Computed density and mean nearest-neighbour distance for crystals of space group P2

The table below gives the density and mean nearest-neighbour distance of 10 crystals of space group P2, all calculated with PET-OMAD-S in UPET.

| crystal | density (g/cm³) | mean nearest-neighbour distance (Å) |
|---|---|---|
| In7Cu2Ag2Au | 9.3 | 2.7757 |
| AgAu2PdSn16 | 8.5 | 2.8201 |
| LaYTa2O8 | 7.6 | 1.9894 |
| Sn2Sb | 7.3 | 3.0366 |
| TiTaMoSi6 | 6.6 | 2.5274 |
| TaNbAl2O8 | 6.3 | 1.8964 |
| MgZnMo2O8 | 5.2 | 1.8585 |
| HfSiSnO6 | 3.9 | 1.7588 |
| SiGeO4 | 3.5 | 1.6611 |
| AlSiGeO6 | 2.6 | 1.6649 |

In7Cu2Ag2Au has the highest density in the table, at 9.3 g/cm³, and AlSiGeO6 the lowest, at 2.6 g/cm³. The table suggests that the density tends to be higher in crystals whose mean nearest-neighbour distance is larger, at least as a rule.

Sn2Sb has a larger mean nearest-neighbour distance than In7Cu2Ag2Au (3.0366 Å against 2.7757 Å), but its density, 7.3 g/cm³, is lower than that of In7Cu2Ag2Au, 9.3 g/cm³. If you take the 4 crystals that contain silicon, their mean density comes to 4.2 g/cm³, against 7.4 g/cm³ for the remainder.